Crystals with the rock-salt structure: bulk modulus, Young's modulus and volume per atom

For 13 crystals with the rock-salt structure I computed the bulk modulus, Young's modulus and volume per atom with vdW-DF-cx in SIESTA, and the results are collected in the table below. Unlike the other columns, the mean atomic mass is simply worked out from the formula.

| crystal | bulk modulus (GPa) | Young's modulus (GPa) | mean atomic mass (u) | volume per atom (Å³) |
|---|---|---|---|---|
| BN | 377.55 | 790.2 | 12.4 | 5.378 |
| NaF | 41.17 | 72.1 | 21.0 | 13.081 |
| ScN | 205.92 | 391.5 | 29.5 | 11.258 |
| TiN | 290.16 | 484.2 | 30.9 | 9.437 |
| CaS | 61.19 | 104.1 | 36.1 | 22.742 |
| NaBr | 20.55 | 30.4 | 51.4 | 27.011 |
| MgTe | 48.60 | 82.1 | 76.0 | 26.613 |
| InAs | 67.58 | 73.5 | 94.9 | 23.247 |
| HfN | 281.31 | 400.5 | 96.2 | 11.540 |
| LuS | 111.38 | 126.8 | 103.5 | 18.988 |
| PbS | 57.78 | 80.8 | 119.6 | 26.497 |
| CdTe | 58.53 | 66.1 | 120.0 | 27.601 |
| SnTe | 43.18 | 65.8 | 123.2 | 32.227 |

As a rough rule in this table, the Young's modulus is higher for crystals whose bulk modulus is higher, although not every pair follows it. This does not hold for InAs and MgTe: the bulk modulus of InAs is higher (67.58 GPa compared with 48.60 GPa), but its Young's modulus is lower, 73.5 GPa against 82.1 GPa. Splitting the table, the 4 crystals that contain nitrogen come to a mean bulk modulus of 288.74 GPa, and the others to 56.66 GPa.